The mean nearest-neighbour distance and band gap of 11 crystals that contain oxygen were determined by LAK calculations in VASP and are presented below. The mean atomic mass requires no calculation and is obtained from the chemical formula.

| crystal | structure | mean atomic mass (u) | mean nearest-neighbour distance (Å) | band gap (eV) |
|---|---|---|---|---|
| EuO | rock salt | 83.98 | 2.56 | 0.00 |
| Sr2LaNbO6 | P4/mmm | 50.30 | 2.28 | 0.00 |
| KNb2BiO6 | I-42m | 52.99 | 2.17 | 0.00 |
| AgNbO3 | cubic perovskite | 49.75 | 2.16 | 1.88 |
| SnO2 | P3_221 | 50.24 | 1.96 | 2.40 |
| SiGe3O8 | C2/m | 31.16 | 1.83 | 3.38 |
| TiO2 | P6_3/mmc | 26.62 | 1.82 | 3.87 |
| LiV4BiO12 | P-1 | 33.98 | 1.79 | 1.97 |
| ScNbSi2O8 | I-4m2 | 26.84 | 1.70 | 3.30 |
| B3AsO6 | C2 | 20.33 | 1.41 | 5.15 |
| CO2 | P6_422 | 14.67 | 1.39 | 7.09 |

The mean nearest-neighbour distance ranges from 1.39 Å for CO2 to 2.56 Å for EuO. Crystals with a larger mean nearest-neighbour distance tend to have a higher mean atomic mass. A counterexample is given by Sr2LaNbO6 and KNb2BiO6. With a mean nearest-neighbour distance of 2.28 Å, Sr2LaNbO6 exceeds KNb2BiO6 (2.17 Å) in this respect, but its mean atomic mass, 50.30 u, is lower than the 52.99 u found for KNb2BiO6. The present calculations do not address whether each of these crystals can be prepared, and certain of them are purely hypothetical.